Table of calculated lattice parameter b and formation energy for crystals of space group C222_1 that contain phosphorus

Calculations with PET-MAD-S 1.6 in UPET were carried out for 6 crystals of space group C222_1 that contain phosphorus. The table gives the resulting lattice parameter b and formation energy.

\begin{tabular}{lrr}
\hline
crystal & b (Å) & formation energy (eV/atom) \\
\hline
In3SbP2 & 18.28 & -0.2917 \\
AlGaInSb2P & 18.19 & -0.2938 \\
In3As2P & 18.10 & -0.3765 \\
In3AsP2 & 17.92 & -0.3753 \\
Al3AsP2 & 16.62 & -0.6917 \\
AlGa2AsP2 & 16.59 & -0.5537 \\
\hline
\end{tabular}

In general, the lattice parameter b is larger where the formation energy is higher, with some exceptions. One departure from the trend concerns In3AsP2 and In3As2P. With a formation energy of -0.3753 eV/atom, In3AsP2 lies above In3As2P at -0.3765 eV/atom, but its lattice parameter b, 17.92 Å, is smaller than that of In3As2P, 18.10 Å. The mean formation energy is -0.5131 eV/atom for the 3 crystals that contain aluminium and -0.3478 eV/atom for all other crystals in the table.